### Computed elastic constant C44 and elastic constant C13 for a set of crystals of space group R-3m that contain carbon

Using SevenNet, we computed the elastic constant C44 and elastic constant C13 of 16 crystals of space group R-3m that contain carbon at the SevenNet-l3i5 level. The results are listed in the table.

| crystal | C44 (GPa) | C13 (GPa) |
|---|---|---|
| Hf8C5 | 79.8 | 105.0 |
| Au2C3I | 35.7 | 100.6 |
| Hf3TiC4 | 188.2 | 136.6 |
| Ta5Al2C3 | 83.5 | 149.8 |
| Hf5CN4 | 143.1 | 180.5 |
| ZrW3C4 | 78.6 | 277.6 |
| Sn2CO | 6.3 | 81.2 |
| Nb2BC | 240.8 | 217.8 |
| In2CO | 32.3 | 58.9 |
| TiSnC2 | 102.8 | 123.6 |
| TiCrC2 | 147.2 | 179.1 |
| Li6SeC | 10.8 | 10.7 |
| Nb2CO | 16.4 | 98.0 |
| La2HC | 21.9 | 34.4 |
| Hf2Ta2NbC5 | 191.5 | 190.1 |
| Ta4CrC5 | 171.3 | 208.3 |

The highest elastic constant C13 in the table belongs to ZrW3C4 (277.6 GPa) and the lowest elastic constant C13 to Li6SeC (10.7 GPa). For the majority of entries, a crystal whose elastic constant C44 is higher than that of another also has a higher elastic constant C13.

For Hf3TiC4 and ZrW3C4 the trend is reversed: Hf3TiC4 has the higher elastic constant C44 of the two (188.2 GPa against 78.6 GPa), while its elastic constant C13 is lower (136.6 GPa against 277.6 GPa). Separating the 3 crystals that contain oxygen from the rest gives mean values of the elastic constant C13 of 79.4 GPa and 147.2 GPa, respectively.